Here we turn to 19 crystals that contain nitrogen. Their band gaps, as listed in the table, come from calculations with HSEsol performed in VASP 6.6.1. Before these calculations, all structures were relaxed with r2SCAN. Only the mean atomic mass is independent of the calculations. It is obtained from the formula of each crystal.

| crystal | structure | band gap (eV) | mean atomic mass (u) |
|---|---|---|---|
| TaNbN2 | Imm2 | 0.000 | 75.5 |
| TiMoCN | Pm | 0.000 | 42.5 |
| HfTiRu2N2 | Pm | 0.000 | 76.1 |
| Ga2PN | P3m1 | 0.000 | 46.1 |
| SnCN2 | R-3m | 1.002 | 39.7 |
| YSc3AlN5 | Cm | 1.193 | 32.1 |
| Sc5InN6 | Cmmm | 1.345 | 35.3 |
| HfGeSn4N8 | Pm | 1.681 | 59.9 |
| ScAl2InN4 | P4mm | 1.686 | 33.7 |
| Sc2ZnSnN4 | Pm | 1.921 | 41.3 |
| Y5Al3N8 | C2/m | 1.958 | 39.8 |
| Y3Sc2Ga3N8 | Cm | 2.461 | 42.4 |
| SiSn2N4 | spinel | 2.761 | 45.9 |
| YAl2GaN4 | Pm | 3.320 | 33.6 |
| GaB4N5 | R3m | 3.492 | 18.3 |
| CaCN2 | R-3m | 4.684 | 20.0 |
| Al5InN6 | P2/m | 4.755 | 27.8 |
| NaN3 | R-3m | 5.265 | 16.3 |
| AlBN2 | P3m1 | 5.482 | 16.5 |

Similar as they are in mean atomic mass (46.1 u for Ga2PN, 45.9 u for SiSn2N4), these two crystals are far apart in band gap (0.000 eV and 2.761 eV). Broadly speaking, mean atomic mass and band gap move in opposite directions: the crystals whose mean atomic mass is higher mostly show a smaller band gap. A comparison of SiSn2N4 with YSc3AlN5 runs the other way. With 45.9 u against 32.1 u, the mean atomic mass of SiSn2N4 is higher, while its band gap, 2.761 eV against 1.193 eV, is larger.